This entry gives the calculated density and mean nearest-neighbour distance for 9 crystals that contain aluminium, obtained with LDA in the unnamed plane-wave code. The mean atomic mass does not come from the calculations. It follows from the formula.

```
crystal           mean atomic mass (u)  density (g/cm³)  mean nearest-neighbour distance (Å)
Al2Ga2As3P (R3m)                 56.14            4.330                                2.393
Al4Cu15 (P4/mmm)                 55.85            7.886                                2.479
Al3Ag (P-6m2)                    47.20            4.944                                2.763
AlB3As4 (P-6m2)                  44.89            3.802                                2.054
Al2Ga4PN5 (P3m1)                 36.16            4.981                                1.942
YSc2AlO6 (R3)                    30.18            4.528                                1.979
Al2S3 (R-3)                      30.03            2.924                                2.361
AlN (P4_2/mnm)                   20.49            3.201                                1.852
Al2B4PN5 (P3m1)                  16.52            3.328                                1.650
```

In most pairs of crystals, the one with the higher mean atomic mass also has the higher density. Al2Ga2As3P runs against this trend. Its mean atomic mass is higher than that of Al2Ga4PN5 (56.14 u against 36.16 u), yet its density is lower (4.330 g/cm³ against 4.981 g/cm³). The atoms of Al2Ga2As3P weigh more on average than those of Al2Ga4PN5, but they also occupy more space (21.5 Å³ against 12.1 Å³ per atom). This makes Al2Ga2As3P the less dense crystal.